## Table of transverse speed of sound, shear modulus and mean nearest-neighbour distance for crystals that contain molybdenum

The table lists 12 crystals that contain molybdenum with their transverse speed of sound, shear modulus and mean nearest-neighbour distance. We calculate all values with SevenNet-0 in SevenNet.

| crystal | structure | transverse speed of sound (km/s) | shear modulus (GPa) | mean nearest-neighbour distance (Å) |
|---|---|---|---|---|
| VMo7N8 | P3m1 | 3.87 | 128.50 | 2.109 |
| ZrTiMoN3 | I4mm | 3.10 | 68.38 | 2.129 |
| ZrW2MoN4 | P2/m | 3.13 | 116.87 | 2.191 |
| TaMoN2 | P-3m1 | 3.35 | 134.14 | 2.212 |
| MoP | WC type | 3.11 | 69.63 | 2.464 |
| TaWMoP3 | P3m1 | 2.48 | 62.92 | 2.474 |
| Ti3Mn4Mo | Fmmm | 2.88 | 59.68 | 2.571 |
| NbPt2Mo5 | P-4m2 | 2.04 | 51.59 | 2.573 |
| Nb2Mo3 | I4/mmm | 1.97 | 36.19 | 2.763 |
| Ta2WMo | Immm | 1.66 | 42.98 | 2.775 |
| TaWMo2 | Heusler | 1.78 | 44.68 | 2.776 |
| ZrHfW3Mo | R3m | 1.80 | 44.49 | 2.850 |

The table shows a trend. The transverse speed of sound is usually higher in crystals whose shear modulus is higher. An exception is TaWMo2 against Nb2Mo3. Its shear modulus is higher (44.68 GPa against 36.19 GPa), yet its transverse speed of sound is lower (1.78 km/s against 1.97 km/s).

Ta2WMo shows the lowest transverse speed of sound, 1.66 km/s. VMo7N8 shows the highest, 3.87 km/s. The mean transverse speed of sound is 3.36 km/s for the 4 crystals that contain nitrogen and 2.21 km/s for all others.